The degree of spin polarisation near the Fermi level, density of states near the Fermi level and maximum atomic spin moment of 6 crystals that contain manganese were calculated with AM05 in SIESTA and are tabulated below. The calculations use structures relaxed earlier with r2SCAN.

\begin{tabular}{lrrr}
\hline
crystal & degree of spin polarisation (\%) & DOS within 0.2 eV of the Fermi level (states/eV per atom) & max. spin moment of an atom (μB) \\
\hline
MnPdO2 (R-3m) & 15.39 & 0.544 & 3.1 \\
MnPd2Sn (Heusler) & 16.44 & 0.454 & 4.1 \\
MnPt2Sn (Heusler) & 20.07 & 0.501 & 4.0 \\
Sr2MnWO6 (Fm-3m) & 23.19 & 0.230 & 4.2 \\
MnAg2Sn (Heusler) & 35.49 & 0.328 & 4.1 \\
MnAu2Sn (Heusler) & 41.76 & 0.295 & 4.2 \\
\hline
\end{tabular}

Among these crystals the density of states near the Fermi level is highest for MnPdO2 (0.544 states/eV per atom) and lowest for Sr2MnWO6 (0.230 states/eV per atom). Maximum atomic spin moment and density of states near the Fermi level tend to move in opposite directions, a larger maximum atomic spin moment mostly going with a lower density of states near the Fermi level.